Here I report calculated mean nearest-neighbour distance and surface energy for 18 films with (001) faces. All values come from PET-OMat-S calculations carried out in UPET.

| crystal | crystal structure | film | mean nearest-neighbour distance (Å) | surface energy (J/m²) |
|---|---|---|---|---|
| VNi2(001) | Immm | 7.5 Å | 2.49 | 2.515 |
| Ta3Si2Ge4(001) | C2 | 6.7 Å | 2.66 | 1.756 |
| Ni2Cu3(001) | Immm | 6.3 Å | 2.43 | 2.417 |
| LiBr(001) | rock salt | 16.2 Å | 2.68 | 0.090 |
| RuO2(001) | rutile | 7.7 Å | 1.90 | 1.833 |
| NiB(001) | Cmcm | 8.9 Å | 1.94 | 2.412 |
| Ta2NbSi6(001) | C222 | 19.8 Å | 2.58 | 2.010 |
| Al9Pt2(001) | P2_1/c | 13.2 Å | 2.54 | 1.246 |
| NiSi(001) | Pmmn | 4.7 Å | 2.35 | 1.740 |
| GaHg(001) | P2_13 | 11.4 Å | 2.80 | 0.093 |
| Al3Ag(001) | C2/m | 4.8 Å | 2.66 | 0.704 |
| NaHg(001) | Cmcm | 10.7 Å | 3.19 | 0.240 |
| Al2CoNi(001) | P2_1 | 9.1 Å | 2.38 | 2.457 |
| PbS(001) | rock salt | 8.9 Å | 2.90 | 0.240 |
| AlCo(001) | C2/m | 7.8 Å | 2.46 | 1.859 |
| Fe(001) | bcc | 18.5 Å | 2.45 | 2.666 |
| PdP2(001) | C2/c | 9.9 Å | 2.23 | 1.391 |
| SrSi2(001) | P4_332 | 8.1 Å | 2.65 | 0.701 |

As a rule, though not without exceptions, the crystals with a higher surface energy are those whose mean nearest-neighbour distance is smaller. Compare VNi2(001) and RuO2(001). The surface energy of VNi2(001) is higher (2.515 J/m² against 1.833 J/m²), but its mean nearest-neighbour distance is larger (2.49 Å against 1.90 Å), contrary to the tendency. Fe(001) shows the highest surface energy in the table, 2.666 J/m², while LiBr(001) shows the lowest, 0.090 J/m².